## Volume per atom and maximum atomic spin moment for a set of crystals that contain palladium

Calculations with TPSS in VASP 6.6.1 were carried out for 7 crystals that contain palladium, and the resulting volume per atom and maximum atomic spin moment are collected in the table. No calculation is needed for the mean atomic mass, which is fixed by the formula of each crystal.

| crystal | structure | volume per atom (Å³) | max. spin moment of an atom (μB) | mean atomic mass (u) |
|---|---|---|---|---|
| CoNi4PdPt2 | Pmmm | 12.44 | 1.904 | 99 |
| Co2Pd | P4/mmm | 15.97 | 2.052 | 75 |
| MnCoPdPt | P4mm | 13.59 | 3.182 | 104 |
| FePd3 | Cu3Au type | 14.32 | 3.300 | 94 |
| Mn2CoPd | P4/mmm | 13.13 | 3.489 | 69 |
| MnNiPdPt | Pmmm | 13.56 | 3.677 | 104 |
| MnGaPd2 | Heusler | 14.47 | 3.855 | 84 |

Within this table, volume per atom cannot be predicted from maximum atomic spin moment in any evident way.